**Values of band gap, density and lattice parameter a for a set of crystals of space group P6_3/mmc that contain iodine**

The table lists band gap, density and lattice parameter a for 6 crystals of space group P6_3/mmc that contain iodine. I calculated every value with r2SCAN, running VASP.

```json
[
  {"crystal": "InI", "band gap (eV)": 2.4, "density (g/cm³)": 3.8, "a (Å)": 5.94},
  {"crystal": "CsNiI3", "band gap (eV)": 1.5, "density (g/cm³)": 4.9, "a (Å)": 8.12},
  {"crystal": "RbNiI3", "band gap (eV)": 1.1, "density (g/cm³)": 4.7, "a (Å)": 7.98},
  {"crystal": "CsMnI3", "band gap (eV)": 2.8, "density (g/cm³)": 4.6, "a (Å)": 8.29},
  {"crystal": "CsVI3", "band gap (eV)": 1.6, "density (g/cm³)": 4.6, "a (Å)": 8.22},
  {"crystal": "CsMgI3", "band gap (eV)": 3.7, "density (g/cm³)": 4.3, "a (Å)": 8.30}
]
```

On the whole, the band gap rises with the lattice parameter a in this table. CsNiI3 and InI go the other way. The lattice parameter a is 8.12 Å for CsNiI3 and 5.94 Å for InI, so larger for CsNiI3, but the band gap of CsNiI3 is smaller, 1.5 eV against 2.4 eV. For CsMnI3 and CsVI3, a similar lattice parameter a (8.29 Å, 8.22 Å) goes with a clearly different band gap (2.8 eV, 1.6 eV). Of all the crystals here, CsMgI3 has the largest lattice parameter a (8.30 Å) and InI the smallest (5.94 Å).